Volume per atom, band gap and lattice parameter c in crystals of space group P-3m1

Using SIESTA 5.4.2 and PBE+U, I worked out the volume per atom, band gap and lattice parameter c of 6 crystals of space group P-3m1. The results are gathered in the table.

| crystal | volume per atom (Å³) | band gap (eV) | c (Å) |
|---|---|---|---|
| CsVMo2O8 | 18.97 | 0.000 | 7.9478 |
| Cs2LiFeF6 | 18.02 | 3.621 | 5.2218 |
| LiTl2FeF6 | 16.29 | 3.251 | 5.1967 |
| Rb2LiFeF6 | 16.27 | 3.568 | 5.1567 |
| K2LiFeF6 | 14.98 | 3.511 | 5.1146 |
| Na2LiFeF6 | 13.05 | 3.404 | 5.0252 |

CsVMo2O8 has the largest lattice parameter c here (7.9478 Å), while Na2LiFeF6 sits at the other end with 5.0252 Å. The order by volume per atom and the order by lattice parameter c are identical for every crystal in the table. Consider Na2LiFeF6 5.0252 Å, K2LiFeF6 5.1146 Å, Rb2LiFeF6 5.1567 Å, Cs2LiFeF6 5.2218 Å. Each step swaps one element for the next one down its group, and each step brings a rise in lattice parameter c.